Using CP2K with LDA, we calculated the ionisation energy, electron affinity and band gap for 15 films that contain lead. The table shows what came out. The crystal structures had been relaxed with PBEsol before these calculations.

| crystal | crystal structure | film | ionisation energy (eV) | electron affinity (eV) | band gap (eV) |
|---|---|---|---|---|---|
| SiPbC2(11-20) | P3m1 | 6.8 Å | 5.1 | 4.870 | 0.236 |
| Pb3Te2Se(10-10) | P-3m1 | 11.6 Å | 4.7 | 4.415 | 0.329 |
| CdPbTe2(11-20) | R-3m | 8.8 Å | 4.9 | 4.491 | 0.423 |
| SnPb4Se5(110) | I4/mmm | 12.1 Å | 4.5 | 3.934 | 0.597 |
| MgPbO3(11-20) | R3c | 10.8 Å | 7.2 | 6.539 | 0.700 |
| PbS(11-20) | NiAs type | 8.1 Å | 4.7 | 3.898 | 0.781 |
| Pb5Te2Se3(100) | C2/m | 12.7 Å | 5.0 | 4.186 | 0.855 |
| Pb5Te2Se2S(010) | R3m | 8.8 Å | 5.0 | 4.058 | 0.931 |
| Pb2TeSe(110) | Pmc2_1 | 6.4 Å | 4.8 | 3.847 | 0.950 |
| Pb3SeS2(110) | I4/mmm | 11.9 Å | 4.7 | 3.701 | 0.961 |
| Pb5Se2S3(11-20) | R-3m | 8.5 Å | 4.8 | 3.812 | 1.029 |
| Pb5TeSeS3(11-20) | R3m | 8.6 Å | 4.9 | 3.854 | 1.046 |
| Pb5Te2S3(11-20) | R-3m | 4.3 Å | 5.0 | 3.650 | 1.389 |
| PbSbAsO6(11-20) | P312 | 5.1 Å | 6.9 | 4.268 | 2.658 |
| PbSO3(001) | Pnma | 6.8 Å | 6.3 | 3.101 | 3.233 |

The largest band gap belongs to PbSO3(001) (3.233 eV). The smallest band gap belongs to SiPbC2(11-20) (0.236 eV). Crystals with a larger electron affinity mostly have a smaller band gap. PbSbAsO6(11-20) and Pb2TeSe(110) go against this. Although PbSbAsO6(11-20) has the larger electron affinity of the two, 4.268 eV against 3.847 eV, its band gap is larger, 2.658 eV against 0.950 eV. Taking only the 3 crystals that contain oxygen, we get a mean band gap of 2.197 eV. The other crystals give 0.794 eV.